**Volume per atom and density of crystals of three elements from calculation**

For 18 crystals of three elements, we calculated the volume per atom and density with HSE06, using VASP. The results are given below. Unlike the other columns, the mean atomic mass is derived from the formula rather than calculated.

| crystal | volume per atom (Å³) | density (g/cm³) | mean atomic mass (u) |
|---|---|---|---|
| CdHgS2 (P-4m2) | 25.7 | 6.09 | 94.28 |
| GaAl3As4 (Amm2) | 22.9 | 4.09 | 56.29 |
| GaAl3As4 (Pmm2) | 22.9 | 4.09 | 56.29 |
| Mg2ZrSi2 (P4/mmm) | 18.4 | 3.53 | 39.20 |
| Al3As2N (P3m1) | 18.3 | 3.69 | 40.80 |
| Ga3PN2 (P3m1) | 14.1 | 5.28 | 44.69 |
| Sr2SO (P4/mmm) | 23.0 | 4.03 | 55.82 |
| Mg3BiSb (Cm) | 26.7 | 5.03 | 80.73 |
| Sr2SeO (P4/mmm) | 25.0 | 4.49 | 67.55 |
| MgHgO2 (P-4m2) | 14.5 | 7.38 | 64.22 |
| Al2InAs3 (Imm2) | 24.6 | 4.44 | 65.59 |
| MgHgSe2 (P-4m2) | 27.8 | 5.71 | 95.71 |
| GaInP2 (P-4m2) | 22.9 | 4.47 | 61.62 |
| Li2ClF (P4/mmm) | 12.9 | 2.21 | 17.08 |
| NaScTe2 (P4/mmm) | 27.4 | 4.90 | 80.79 |
| KTaO3 (cubic perovskite) | 12.7 | 7.02 | 53.61 |
| Ga2AsP (P4/mmm) | 17.9 | 5.69 | 61.34 |
| In2BiSb (P-4m2) | 36.9 | 6.31 | 140.09 |

Crystals with a higher mean atomic mass tend to have a larger volume per atom as well. The trend does not hold for MgHgO2 and Sr2SO. Although the mean atomic mass of MgHgO2 is higher (64.22 u compared with 55.82 u), its volume per atom is smaller, at 14.5 Å³ against 23.0 Å³. In2BiSb has the largest volume per atom in the table, and KTaO3 has the smallest volume per atom. For the 3 crystals that contain indium, the mean volume per atom is 28.1 Å³. The remaining crystals average 20.7 Å³.